**A table of films with (10-10) faces: electron affinity, ionisation energy and band gap**

Here are 12 films with (10-10) faces, each with its electron affinity, ionisation energy and band gap as calculated using LDA in CP2K. Each structure had first been relaxed with PBE, a separate method from that used for the calculations themselves.

```
crystal,crystal structure,film,electron affinity (eV),ionisation energy (eV),band gap (eV)
ScInO3(10-10),P6_3/mmc,6.0 Å,5.11,6.4,1.327
ZnO(10-10),wurtzite,8.5 Å,5.22,6.2,1.021
BP(10-10),wurtzite,13.8 Å,4.70,5.2,0.506
Sc2InN3(10-10),P-3m1,11.2 Å,3.77,4.1,0.362
Al5InN6(10-10),P31m,9.6 Å,3.89,6.3,2.388
SiC(10-10),P6_3mc,"8.0 Å, H-capped",2.19,5.0,2.792
TiSiC2(10-10),P6_3mc,13.8 Å,3.26,3.6,0.297
MgTe(10-10),wurtzite,8.0 Å,3.86,6.2,2.321
Ga6Sb3AsP2(10-10),P31m,6.2 Å,4.77,5.2,0.425
GaN(10-10),wurtzite,8.4 Å,4.57,6.0,1.464
Si(10-10),P6_3/mmc,"10.0 Å, H-capped",3.72,4.5,0.821
Na3Sb(10-10),P6_3/mmc,4.6 Å,2.60,3.0,0.414
```

On the whole, crystals with a higher ionisation energy also have a larger electron affinity, though the rule is not strict. One pair that breaks the pattern is Al5InN6(10-10) and Ga6Sb3AsP2(10-10). Although Al5InN6(10-10) has a higher ionisation energy (6.3 eV, compared with 5.2 eV for Ga6Sb3AsP2(10-10)), its electron affinity is smaller (3.89 eV, compared with 4.77 eV). Although ZnO(10-10) and Al5InN6(10-10) barely differ in ionisation energy (6.2 eV and 6.3 eV), their electron affinity is clearly different (5.22 eV and 3.89 eV). The 3 crystals that contain silicon have a mean electron affinity of 3.06 eV, against 4.28 eV for the rest.